# Single layers: energy above the bulk and mean nearest-neighbour distance

The table lists the energy above the bulk and mean nearest-neighbour distance of 7 single layers. All values were calculated with PET-OMat-S+D3(BJ) in UPET.

| crystal | energy above the bulk (J/m²) | mean nearest-neighbour distance (Å) |
|---|---|---|
| Bi2Se3 | 0.36 | 2.9020 |
| ZrHf2SeS5 | 0.41 | 2.5540 |
| ZrHfSe4 | 0.44 | 2.6756 |
| Zr3TiSe8 | 0.39 | 2.5593 |
| MnReS4 | 0.46 | 2.2847 |
| CrI2 | 0.26 | 2.7297 |
| HfS2 | 0.40 | 2.5421 |

The largest mean nearest-neighbour distance in the table belongs to Bi2Se3, at 2.9020 Å. The smallest belongs to MnReS4, at 2.2847 Å. Compare the mean nearest-neighbour distance with the energy above the bulk. Where the mean nearest-neighbour distance is larger, the energy above the bulk tends to be lower. The tendency does not hold for ZrHfSe4 and HfS2. The mean nearest-neighbour distance of ZrHfSe4 is 2.6756 Å, that of HfS2 is 2.5421 Å. The energy above the bulk of ZrHfSe4 is 0.44 J/m², that of HfS2 is 0.40 J/m², so it is higher for ZrHfSe4.